Below you find the volume per atom, lattice parameter b and lattice parameter c of 6 crystals of space group Fmm2 that contain tin. None of these values were measured. They were calculated with LDA in VASP 6.6.1. Not every crystal here has been made. Some exist only on paper, and calculations of this kind cannot tell us which ones can be.

```
crystal        volume per atom (Å³)    b (Å)   c (Å)
CoCu2SnSe4                    21.02   7.8606  10.901
FeCu2SnS4                     18.40   7.5373  10.396
Li6Zn2Pt6GeSn                 13.94  11.0335   9.440
Li6Zn2Pd6GeSn                 13.72  11.0667   9.359
Li6Zn2Ir6GeSn                 13.33  10.8146   9.317
Li6Zn2Ni6GeSn                 11.56  10.2966   8.748
```

Which crystal has the largest lattice parameter c? The answer is CoCu2SnSe4, with 10.901 Å. The smallest lattice parameter c is found for Li6Zn2Ni6GeSn, with 8.748 Å. Here the two orders agree completely. Each crystal takes the same place when sorted by lattice parameter c as when sorted by volume per atom. In Li6Zn2Ni6GeSn 8.748 Å, Li6Zn2Pd6GeSn 9.359 Å, Li6Zn2Pt6GeSn 9.440 Å, the other elements stay the same. Only one element moves down a group. The lattice parameter c goes up at every step of this series.